## Computed formation energy and volume per atom for crystals that contain gallium

We report here the formation energy and volume per atom of 13 crystals that contain gallium, as calculated at the r2SCAN level in the unnamed plane-wave code. The mean atomic mass given in the table is derived from the composition alone and is not a result of the calculations.

```
crystal       structure  formation energy (eV/atom)  mean atomic mass (u)  volume per atom (Å³)
Ga3In2Sb5         I-4m2                       -0.22                 104.8                 31.32
GaInSbAs         Pmc2_1                       -0.27                  95.3                 28.63
GaIn2SbAs2        I-4m2                       -0.30                  95.2                 28.60
Ga2In2As3P          R3m                       -0.40                  78.1                 24.94
GaInAsP             R3m                       -0.42                  72.6                 24.26
Ga5Sb4P          P4/mmm                        0.29                  86.7                 21.74
AgGaS2              R3m                       -0.48                  60.4                 19.07
GaCuS2            I-42d                       -0.73                  49.3                 18.59
Al5Ga3Au4         P-43m                       -0.39                  94.3                 18.21
ScGa2       cubic Laves                       -0.57                  61.5                 17.22
CaGaN            P4/nmm                       -0.86                  41.3                 15.86
AlGa2Co2          P-3m1                       -0.24                  56.9                 13.31
Lu3GaO6             R-3                       -3.41                  69.1                 12.75
```

- Values of the formation energy range from -3.41 eV/atom for Lu3GaO6 to 0.29 eV/atom for Ga5Sb4P.
- The mean atomic mass and the formation energy broadly increase together across the table.
- This tendency is not without exceptions. Ga2In2As3P has a higher mean atomic mass than AlGa2Co2 (78.1 u against 56.9 u), yet its formation energy is lower (-0.40 eV/atom against -0.24 eV/atom).
- GaInSbAs also departs from the trend when compared with Ga5Sb4P, as it combines a higher mean atomic mass (95.3 u versus 86.7 u) with a lower formation energy (-0.27 eV/atom versus 0.29 eV/atom).